Values: density and mean nearest-neighbour distance of 15 crystals that contain scandium, obtained from PBEsol calculations run in CP2K. Unlike the other columns, the mean atomic mass is fixed by the formula.

```
crystal     structure  density (g/cm³)  mean nearest-neighbour distance (Å)  mean atomic mass (u)
Sc3AlC          Pm-3m            3.225                                 2.42                  34.8
Sc3InB          Pm-3m            4.335                                 2.51                  52.1
BaSc2TiO6         R32            4.710                                 1.98                  37.1
LuScTi2O7          C2            4.779                                 1.88                  38.9
ScTaNbAlO8         Cm            5.141                                 1.90                  39.5
YScN2          P4/mmm            5.200                                 2.34                  40.5
Sc2TaNbO8        C222            5.218                                 1.98                  41.0
ScGaN2         P4/mmm            5.622                                 2.19                  35.7
Sc3PbB          Pm-3m            5.818                                 2.52                  70.6
LuYScAlO6          R3            6.075                                 2.02                  43.2
ScGaIn2O6          R3            6.180                                 2.05                  44.0
ScTaO4         Cmc2_1            6.437                                 1.95                  48.3
LuScO3           R-3c            6.761                                 2.01                  53.6
ScBi        rock salt            7.853                                 2.99                 127.0
ScHfW2Mo2        Imm2           12.159                                 2.81                 130.5
```

Where the density is higher, the mean atomic mass tends to be higher too. The trend fails for ScGaN2 against Sc3InB. With the higher density (5.622 g/cm³ against 4.335 g/cm³), ScGaN2 has the lower mean atomic mass (35.7 u against 52.1 u). Sc3InB has heavier atoms than ScGaN2, yet is less dense. The reason is the room they take up, 19.96 Å³ per atom against 10.54 Å³. At the extremes of density stand ScHfW2Mo2 with 12.159 g/cm³ and Sc3AlC with 3.225 g/cm³.

Calculations of this kind leave open whether all these crystals can be made. Some are known only on paper.